VASP 6.6.1 calculations with PBEsol provided the elastic constant C13 and isotopically pure lattice thermal conductivity at 300 K of the 17 crystals that contain strontium in the table.

```
crystal	structure	C13 (GPa)	lattice thermal conductivity at 300 K, single isotopes (W/(m K))
SrCN2	R-3m	48.9	9.5
SrZn2N2	P-3m1	75.5	9.1
SrSb2O6	P-31m	53.0	8.9
SrSnB2O6	R-3	78.7	7.3
Sr2CaO3	P-3m1	59.7	7.0
Sr2ZnN2	I4/mmm	38.5	6.7
SrMg2AsP	P3m1	28.0	6.1
Sr2CaTe3	P-3m1	26.6	5.9
Sr2TiO4	I4/mmm	82.6	5.5
SrBi2O6	P-31m	48.0	5.1
SrMg2Bi2	P-3m1	20.5	4.3
Sr2BrN	R-3m	27.8	3.3
SrClF	P4/nmm	42.6	3.1
SrCd2As2	P-3m1	29.3	2.8
Sr2IN	R-3m	24.3	2.8
Sr2PBr	R-3m	19.9	1.9
Sr2AsBr	R-3m	18.7	1.6
```

The isotopically pure lattice thermal conductivity at 300 K is highest for SrCN2, at 9.5 W/(m K), and lowest for Sr2AsBr, at 1.6 W/(m K). A higher isotopically pure lattice thermal conductivity at 300 K tends to accompany a higher elastic constant C13, though not in every case. Contrary to this tendency, the elastic constant C13 of SrCN2 (48.9 GPa) is lower than that of Sr2TiO4 (82.6 GPa), even though the isotopically pure lattice thermal conductivity at 300 K of SrCN2 (9.5 W/(m K)) is higher than that of Sr2TiO4 (5.5 W/(m K)). Another exception concerns Sr2CaTe3 and SrClF. The isotopically pure lattice thermal conductivity at 300 K of Sr2CaTe3, 5.9 W/(m K), is higher than that of SrClF, 3.1 W/(m K), yet the elastic constant C13 of Sr2CaTe3, 26.6 GPa, is lower than that of SrClF, 42.6 GPa.